Calculated formation energy, density and volume per atom for 12 crystals that contain aluminium are given in the table. The calculations used PBE+D3(BJ) as implemented in Quantum ESPRESSO.

| crystal | structure | formation energy (eV/atom) | density (g/cm³) | volume per atom (Å³) |
|---|---|---|---|---|
| AlB7Sb8 | P-6m2 | 0.9203 | 4.93 | 22.672 |
| AlBAs2 | P-3m1 | 0.1932 | 4.48 | 17.386 |
| Al2B4As3N3 | P3m1 | 0.1906 | 2.86 | 17.623 |
| Al3Ge | P6_3/mmc | 0.0999 | 3.86 | 16.513 |
| AlSbTe3 | R3m | -0.2283 | 6.16 | 28.656 |
| Al2B2AsPN2 | P-6m2 | -0.2909 | 2.99 | 14.549 |
| Al2Te2Se | R-3m | -0.4266 | 5.25 | 24.572 |
| NaAlTe2 | Amm2 | -0.4332 | 4.58 | 27.639 |
| Al8Se7S | P3m1 | -0.6825 | 3.45 | 24.088 |
| Al4Se3S | P3m1 | -0.7139 | 3.29 | 23.758 |
| AlAuBr4 | Cmmm | -0.7622 | 5.47 | 27.477 |
| Al2CO | F-43m | -1.0904 | 2.96 | 11.498 |

The largest volume per atom in the table belongs to AlSbTe3 (28.656 Å³), and the smallest to Al2CO (11.498 Å³). Crystals with a higher density tend to have a larger volume per atom as well, although the trend is not strict. One departure from the trend: AlBAs2 has a higher density than Al4Se3S (4.48 g/cm³ versus 3.29 g/cm³), while its volume per atom is smaller (17.386 Å³ versus 23.758 Å³). The density follows directly from two quantities, the mean atomic mass and the volume per atom: it is their ratio, and with u and Å³ as units a factor of 1.6605 converts it to g/cm³. Averaged over the 3 crystals that contain tellurium, the volume per atom is 26.956 Å³. For the rest of the table the mean is 19.507 Å³.